Formation energy and band gap of crystals that contain sulfur

The table lists the formation energy and band gap of 9 crystals that contain sulfur, calculated with PBEsol in VASP.

```
crystal,formation energy (eV/atom),band gap (eV)
KCSN (Pbcm),-0.431,3.917
Zn3Hg3Se2S4 (P1),-0.450,0.183
GaTlS2 (I4/mcm),-0.605,0.494
Ta2SnPbS4 (P-3m1),-0.939,0.000
Cd7HgTe2S6 (P3m1),-0.469,0.000
Pb5SeS4 (I-4m2),-0.287,0.538
Mg5TeSe2S2 (Cm),-1.222,1.696
Hg4Se3S (Cm),-0.184,0.000
TaNbPb2S4 (P-3m1),-0.960,0.000
```

The formation energy is highest for Hg4Se3S (-0.184 eV/atom) and lowest for Mg5TeSe2S2 (-1.222 eV/atom). In this set of crystals, formation energy and band gap appear to be unrelated. Averaged over the 3 crystals that contain mercury, the formation energy is -0.368 eV/atom, compared with -0.741 eV/atom for the rest.